Poisson's ratio and Debye temperature for a set of crystals that contain cadmium

This table holds 12 crystals that contain cadmium. For each one it gives the Poisson's ratio and Debye temperature, as calculated with Stillinger-Weber in LAMMPS.

| crystal | structure | Poisson's ratio | elastic Debye temperature (K) |
|---|---|---|---|
| ZnCd3Te2S2 | Pm | 0.282 | 255.67 |
| Zn3CdTe2SeS | Pmm2 | 0.308 | 265.88 |
| Zn3Cd3Te5S | P3m1 | 0.307 | 212.39 |
| Cd3Te2S | P3m1 | 0.283 | 219.43 |
| Zn2CdTe3 | P3m1 | 0.318 | 202.65 |
| Cd3Hg3Te4S2 | Pm | 0.318 | 181.67 |
| Cd5HgSeS5 | Cm | 0.249 | 290.87 |
| Zn4CdTe4Se | Imm2 | 0.317 | 219.09 |
| Zn3CdHg2Se6 | Cm | 0.313 | 226.89 |
| Cd5Hg2S7 | R3m | 0.260 | 285.92 |
| Zn6CdTe5Se2 | R3m | 0.320 | 230.32 |
| Cd3TeS2 | I-4m2 | 0.261 | 261.47 |

The Poisson's ratio is highest for Zn6CdTe5Se2 (0.320) and lowest for Cd5HgSeS5 (0.249). As a rule, the Debye temperature is lower where the Poisson's ratio is higher. The rule does not always hold. Among the departures from this tendency is Zn6CdTe5Se2. Its Poisson's ratio of 0.320 exceeds the 0.307 of Zn3Cd3Te5S, whereas its Debye temperature (230.32 K) is higher than the 212.39 K found for Zn3Cd3Te5S. Compare Zn3CdTe2SeS with ZnCd3Te2S2 as well. Their Poisson's ratios are 0.308 and 0.282, so the Poisson's ratio of Zn3CdTe2SeS is higher. Their Debye temperatures are 265.88 K and 255.67 K. The Debye temperature of Zn3CdTe2SeS is thus higher, which again goes against the trend. Not every crystal here may be possible to make. Calculations of this kind cannot tell, and some are known only on paper.